The table lists surface energy, ionisation energy and electron affinity for 13 films that contain selenium. All values were calculated at the r2SCAN level with GPAW.

| crystal | crystal structure | film | surface energy (J/m²) | ionisation energy (eV) | electron affinity (eV) |
|---|---|---|---|---|---|
| ZnHgSe2(11-20) | P3m1 | 4.1 Å | 0.2 | 6.066 | 3.7 |
| LiInSe2(010) | Pna2_1 | 8.4 Å | 0.4 | 6.281 | 4.0 |
| ZnIn2Se4(101) | I-42m | 15.3 Å | 0.5 | 6.055 | 4.7 |
| BeCd4Te3Se2(010) | Cm | 8.7 Å | 0.3 | 5.781 | 3.8 |
| SrMgSe2(110) | P4/mmm | 5.9 Å | 0.3 | 4.946 | 2.9 |
| Zn3Te2Se(11-20) | P3m1 | 6.4 Å | 0.3 | 5.618 | 3.5 |
| Mg2SeS(100) | Pmmn | 9.4 Å | 0.9 | 5.110 | 3.4 |
| ZrSe2(100) | Pca2_1 | 6.7 Å | 0.8 | 4.478 | 3.4 |
| ZnSe(10-10) | wurtzite | 10.5 Å | 0.4 | 5.914 | 3.7 |
| Zn5Te4Se(010) | Cm | 8.5 Å | 0.3 | 5.543 | 3.2 |
| TlSe(101) | I4/mcm | 8.1 Å | 0.4 | 5.192 | 4.0 |
| HgSe(10-10) | P3_121 | 6.2 Å | 0.3 | 5.719 | 4.4 |
| BaSe2(010) | C2/c | 9.6 Å | 0.6 | 4.449 | 3.3 |

Crystals with a higher ionisation energy tend to have a larger electron affinity. ZnHgSe2(11-20) departs from the tendency relative to HgSe(10-10): ionisation energy 6.066 eV against 5.719 eV, electron affinity 3.7 eV against 4.4 eV. Its electron affinity is thus smaller although its ionisation energy is higher. A further exception is ZnSe(10-10), which has the higher ionisation energy (5.914 eV against 5.192 eV for TlSe(101)), yet its electron affinity is smaller than that of TlSe(101) (3.7 eV against 4.0 eV).